## Computed elastic constant C11, entropy at 298 K, heat capacity at 300 K and Poisson's ratio across crystals that contain molybdenum

We report here the elastic constant C11, entropy at 298 K, heat capacity at 300 K and Poisson's ratio of 7 crystals that contain molybdenum. Each value comes from a PET-OMAD-S calculation run in UPET 0.3.1.

```
crystal	structure	C11 (GPa)	entropy at 298 K (J/(K·mol of atoms))	isobaric heat capacity at 300 K (J/(K·mol of atoms))	Poisson's ratio
ZrMo2	cubic Laves	223.5	32.07	23.61	0.397
NiRu2Mo	P-6m2	419.7	31.32	23.80	0.328
TiNbMo2	Heusler	260.6	31.12	23.65	0.408
Ni4Mo	I4/m	327.1	27.79	23.40	0.322
MoPbO4	I4_1/a	107.3	27.15	20.25	0.342
MoC	WC type	560.5	14.10	17.86	0.231
MoSi3C4	P3m1	383.2	13.54	15.54	0.288
```

The Poisson's ratio and the elastic constant C11 tend to move in opposite directions: a higher Poisson's ratio usually comes with a lower elastic constant C11. Not every pair follows the rule. For TiNbMo2 the Poisson's ratio is 0.408 and for MoPbO4 it is 0.342, yet the elastic constant C11 of TiNbMo2 (260.6 GPa) is higher than that of MoPbO4 (107.3 GPa). The highest Poisson's ratio in the table belongs to TiNbMo2, at 0.408, and the lowest to MoC, at 0.231.